Below are 11 films that contain potassium, each with its mean nearest-neighbour distance and surface energy as calculated with MACE-MPA-0 in MACE 0.3.16.

```
crystal,crystal structure,film,mean nearest-neighbour distance (Å),surface energy (J/m²)
KI(001),rock salt,7.2 Å,3.58,0.089
KHg2(110),Imma,11.2 Å,3.32,0.223
KCdSb(100),P4/nmm,9.6 Å,3.13,0.372
KScBr4(010),Cmmm,10.6 Å,2.77,0.011
CsKSnCl6(110),F-43m,3.7 Å,2.68,0.107
K4ZnSeC(11-20),R3m,11.1 Å,2.61,0.182
KNbS2(11-20),P6_3/mmc,8.5 Å,2.60,0.687
Rb2KCrF6(110),Fm-3m,9.5 Å,2.21,0.420
KLaNb2O6(100),I-42m,11.3 Å,2.11,0.699
KLaTi2O6(100),I-42m,8.2 Å,2.01,0.785
K2Si2Pb2O7(10-10),P-3,5.0 Å,1.88,0.425
```

Where the surface energy is higher, the mean nearest-neighbour distance is mostly smaller. The tendency does not hold between KHg2(110) and KScBr4(010): the surface energy is 0.223 J/m² for KHg2(110) and 0.011 J/m² for KScBr4(010), but the mean nearest-neighbour distance is 3.32 Å for KHg2(110) and 2.77 Å for KScBr4(010), so KHg2(110) has the larger mean nearest-neighbour distance. The largest mean nearest-neighbour distance belongs to KI(001) (3.58 Å), the smallest to K2Si2Pb2O7(10-10) (1.88 Å).